This page collects 14 point defects in crystals that contain zinc together with their change in volume per atom and distance to the site's neighbours, which we calculated with MACE-MPA-0+D3(BJ) using MACE.

| crystal | crystal structure | defect | change in volume (%) | mean distance to neighbours (Å) |
|---|---|---|---|---|
| MgZn7O8 | P3m1 | 4.17% N | 0.1 | 1.9501 |
| MgZn3O4 | Pm | 12.5% N | 0.0 | 1.9595 |
| Cu2ZnSnSe4 | I-42m | C-doped, cell of 32 atoms | -3.9 | 1.9728 |
| MgZnAl4O8 | F-43m | In-doped, cell of 28 atoms | 4.3 | 2.1352 |
| Mg7ZnO8 | P2/m | 14.3% Li | 1.0 | 2.1719 |
| ZnAlInO4 | Imma | Cd-doped, cell of 28 atoms | 0.9 | 2.2264 |
| Zn3CdSeS3 | Cm | 8.33% P | 0.6 | 2.3565 |
| ZnPbSeS | P3m1 | 25% Al | -5.1 | 2.3757 |
| MgZnSe2 | R3m | 12.5% P | -0.3 | 2.4144 |
| TiZnO3 | R3c | Au-doped, cell of 40 atoms | 1.4 | 2.4426 |
| Zn3P2 | P4_2/nmc | Se-doped, cell of 40 atoms | 1.4 | 2.4640 |
| ZnCd7Se8 | P3m1 | Ag-doped, cell of 48 atoms | -0.2 | 2.6153 |
| MgZnTe2 | R3m | Al-doped, cell of 28 atoms | -1.4 | 2.6612 |
| Zn5Te4Se | R3m | Ag-doped, cell of 40 atoms | 0.8 | 2.7186 |

Of all the crystals in the table, Ag-doped Zn5Te4Se has the largest distance to the site's neighbours at 2.7186 Å, while MgZn7O8 with 4.17% N has the smallest at 1.9501 Å. The change in volume per atom does not follow the distance to the site's neighbours in any recognisable pattern across this set.

Although the distance to the site's neighbours of MgZn3O4 with 12.5% N (1.9595 Å) is almost equal to that of C-doped Cu2ZnSnSe4 (1.9728 Å), the two crystals differ markedly in change in volume per atom: 0.0 % against -3.9 %. Splitting the table helps here: the 6 crystals that contain oxygen reach a mean distance to the site's neighbours of 2.1476 Å, and the remaining ones 2.4473 Å.